## Results for crystals that contain iodine: density and Young's modulus

The table lists 9 crystals that contain iodine with their density and Young's modulus. All values were calculated with PET-OMat-S in UPET.

```
crystal                   density (g/cm³)  Young's modulus (GPa)
NaI (zinc blende)                   2.705                      5
Na3AgI4 (P-43m)                     3.283                      6
SrCaAsI (Pmm2)                      3.009                     10
Cs2Ag2IBr5 (Fmm2)                   4.569                     11
Na3I2Br (P-6m2)                     3.407                     18
KScI2N2 (P4/mbm)                    3.218                     27
Cs2Ge2I3Br3 (Pmmm)                  4.331                     27
KGeI3 (cubic perovskite)            3.870                     27
CuAuI2 (R3m)                        6.841                     28
```

In general, a higher Young's modulus goes with a higher density. Compare KScI2N2 with Cs2Ag2IBr5. The Young's modulus is 27 GPa for KScI2N2 and 11 GPa for Cs2Ag2IBr5. The density is 3.218 g/cm³ for KScI2N2 and 4.569 g/cm³ for Cs2Ag2IBr5, so it is lower for the crystal with the higher Young's modulus.

At the top of the range in density is CuAuI2, with 6.841 g/cm³. At the bottom is NaI, with 2.705 g/cm³. Of the crystals in the table, 3 contain sodium. They average 3.132 g/cm³ in density. The remaining crystals average 4.306 g/cm³.